### Table of formation energy and volume per atom for crystals of space group R3m

For 7 crystals of space group R3m, we report the formation energy and volume per atom as obtained from calculations with r2SCAN, run in VASP 6.6.1. The mean atomic mass is included for reference and comes from the formula, not from the calculations.

| crystal | formation energy (eV/atom) | mean atomic mass (u) | volume per atom (Å³) |
|---|---|---|---|
| HfSnCO | -1.2935 | 81.3 | 17.0 |
| ZnS | -0.9825 | 48.7 | 19.6 |
| Al4As3P | -0.6553 | 45.5 | 22.2 |
| ZnCd3Te3Se | -0.5914 | 108.0 | 31.9 |
| SiSn3 | 0.1241 | 96.1 | 31.2 |
| InBSb2 | 0.3608 | 92.3 | 26.3 |
| Ag2HN | 0.6246 | 57.7 | 13.3 |

The volume per atom is largest for ZnCd3Te3Se, with 31.9 Å³, and smallest for Ag2HN, with 13.3 Å³. Across the table, crystals with a larger volume per atom tend to have a higher mean atomic mass as well, although the trend is not strict. One departure from this trend is Al4As3P: its volume per atom of 22.2 Å³ is larger than that of HfSnCO (17.0 Å³), yet its mean atomic mass, 45.5 u, is lower than the 81.3 u of HfSnCO.